**The densities of states near the Fermi level of crystals of four elements from calculation**

Below are the densities of states near the Fermi level of 15 crystals of four elements. They were calculated, not measured. The method was PBE, and the program was VASP. The mean atomic mass is not a result of the calculations. It follows from the formula.

| crystal | structure | mean atomic mass (u) | DOS within 0.2 eV of the Fermi level (states/eV per atom) |
|---|---|---|---|
| Y2Ni3PCl | R3m | 60.05 | 0.504 |
| Si3Sn2Pb2C3 | R3m | 77.21 | 0.351 |
| Ba3Cd3SiGe2 | R32 | 102.51 | 0.340 |
| VPd2PtSi4 | Pm | 71.40 | 0.590 |
| Ca2CuOsO6 | Fm-3m | 42.99 | 0.578 |
| La2VMoN4 | P-6m2 | 60.09 | 0.408 |
| FeBiAsS | P4/nmm | 92.95 | 0.562 |
| Hf2Ta3MnSb2 | Pm | 149.79 | 0.717 |
| InFeAsS | P4/nmm | 69.41 | 0.675 |
| TiZnSbN | P3m1 | 62.25 | 0.559 |
| La2MgCdAg4 | P4/mmm | 105.75 | 0.969 |
| PtGe3Se3S | R3m | 85.24 | 0.654 |
| SrSc2HfGe2 | I4mm | 83.55 | 1.220 |
| Hf3P2Se2S | Amm2 | 98.43 | 0.162 |
| TiTaSiGe | Pmm2 | 82.38 | 0.490 |

No clear tendency links the density of states near the Fermi level to the mean atomic mass here. The density of states near the Fermi level ranges from 0.162 states/eV per atom for Hf3P2Se2S to 1.220 states/eV per atom for SrSc2HfGe2.